Calculated formation energy, mean nearest-neighbour distance and shear modulus of crystals of space group Pmc2_1

For 11 crystals of space group Pmc2_1 we compute the formation energy, mean nearest-neighbour distance and shear modulus with SevenNet-l3i5 in SevenNet. The table gives the values.

| crystal | formation energy (eV/atom) | mean nearest-neighbour distance (Å) | shear modulus (GPa) |
|---|---|---|---|
| CoPtGe2 | -0.363 | 2.3911 | 37.81 |
| YVSi2 | -0.427 | 2.5567 | 42.12 |
| PdPtGe2 | -0.479 | 2.5139 | 24.78 |
| GaAlSb2 | -0.146 | 2.6851 | 17.53 |
| MnCrAs2 | -0.268 | 2.3871 | 53.62 |
| Pt4SiGe | -0.496 | 2.4540 | 15.72 |
| Ti2GaSi | -0.604 | 2.5482 | 67.34 |
| ZrTi3Si4 | -0.807 | 2.5217 | 80.20 |
| NbIr2MoSi2 | -0.724 | 2.4722 | 63.90 |
| BaSrHf2O6 | -3.377 | 2.2148 | 93.52 |
| ScNbSiGe | -0.643 | 2.5773 | 57.92 |

In most cases a higher shear modulus comes with a lower formation energy. A case that does not fit is the comparison of MnCrAs2 (shear modulus 53.62 GPa, formation energy -0.268 eV/atom) with Pt4SiGe (shear modulus 15.72 GPa, formation energy -0.496 eV/atom), where the higher shear modulus is accompanied by a higher formation energy.